## Crystals that contain manganese: maximum atomic spin moment, density of states near the Fermi level and volume per atom

Below you'll find the maximum atomic spin moment, density of states near the Fermi level and volume per atom of 12 crystals that contain manganese. Everything was calculated in VASP 6.6.1 at the PBE level. The mean atomic mass is fixed by the formula alone and isn't an output of the calculations.

| crystal | max. spin moment of an atom (μB) | DOS within 0.2 eV of the Fermi level (states/eV per atom) | mean atomic mass (u) | volume per atom (Å³) |
|---|---|---|---|---|
| Mn3GaFe3Bi (P-6m2) | 2.047 | 0.874 | 76.38 | 13.54 |
| YbMnReSb2 (P3m1) | 2.592 | 0.496 | 131.54 | 23.07 |
| CaMnSe3 (I4/mcm) | 3.037 | 0.327 | 66.39 | 22.43 |
| MnRuP2 (Pmc2_1) | 0.308 | 0.550 | 54.49 | 12.44 |
| K2MnAgF6 (Fm-3m) | 3.771 | 0.224 | 35.50 | 16.22 |
| Mn2Ni3Pd3 (P-4m2) | 3.748 | 0.872 | 75.65 | 13.31 |
| MnCoNi5Pt (Pmmm) | 3.333 | 1.260 | 75.30 | 11.84 |
| MnFe4CoNi2 (P4/mmm) | 2.683 | 1.233 | 56.83 | 11.59 |
| Mn3ZnC (Pm-3m) | 2.399 | 0.589 | 48.44 | 11.58 |
| MnCrBi2 (P-3m1) | 3.664 | 0.506 | 131.22 | 23.57 |
| MnZnTeO (P3m1) | 4.434 | 0.074 | 65.98 | 20.68 |
| MnInNiAg (P4mm) | 3.726 | 0.697 | 84.08 | 16.19 |

Crystals with a larger volume per atom mostly have a lower density of states near the Fermi level. It doesn't hold for Mn3GaFe3Bi compared with Mn3ZnC. Its volume per atom is larger (13.54 Å³ against 11.58 Å³), yet its density of states near the Fermi level, at 0.874 states/eV per atom, is higher than that of Mn3ZnC, at 0.589 states/eV per atom. With volume per atom at 11.59 Å³ and 11.58 Å³, MnFe4CoNi2 and Mn3ZnC are practically twins there, but not in density of states near the Fermi level, where they have 1.233 states/eV per atom and 0.589 states/eV per atom. Of all the crystals listed, MnCoNi5Pt comes out with the highest density of states near the Fermi level, 1.260 states/eV per atom, while MnZnTeO has the lowest, 0.074 states/eV per atom. If you split off the 4 crystals that contain nickel, their average density of states near the Fermi level is 1.016 states/eV per atom, compared with 0.455 states/eV per atom for the others.